### Table of change in volume per atom and distance to the site's neighbours for point defects in crystals that contain oxygen

For 11 point defects in crystals that contain oxygen, the change in volume per atom and distance to the site's neighbours listed here were obtained from calculations with PBE, carried out in VASP.

```
crystal    crystal structure                                             defect  change in volume (%)  mean distance to neighbours (Å)
W3MoO12                   P4                          V-doped, cell of 32 atoms                  1.13                            1.847
Sr2Co2O5              P4/mmm                                             25% Mn                  1.19                            1.888
WO3                   P4/nmm                                           12.5% Nb                  1.03                            1.941
MgZnO2                    Cm  11.1% Li, −2% biaxial strain in the (10-10) plane                 -0.38                            2.001
TaNbO5                    Pm                         Ti-doped, cell of 28 atoms                 -0.59                            2.001
GeO2                    Cmmm  12.5% B, +0.75% biaxial strain in the (110) plane                  0.33                            2.025
Li8HfO6                  R-3                                            8.33% N                  1.45                            2.097
LaLuY2O6                P3m1                         Hf-doped, cell of 30 atoms                 -1.09                            2.141
MgZn3O4                Pm-3m                         Li-doped, cell of 32 atoms                 -1.30                            2.182
MgZn3CdO5                R3m                                              20% P                  9.55                            2.392
LiNbO3                   R3c                                             25% Cd                  4.95                            2.397
```

Within this set of crystals, the distance to the site's neighbours shows no evident dependence on the change in volume per atom.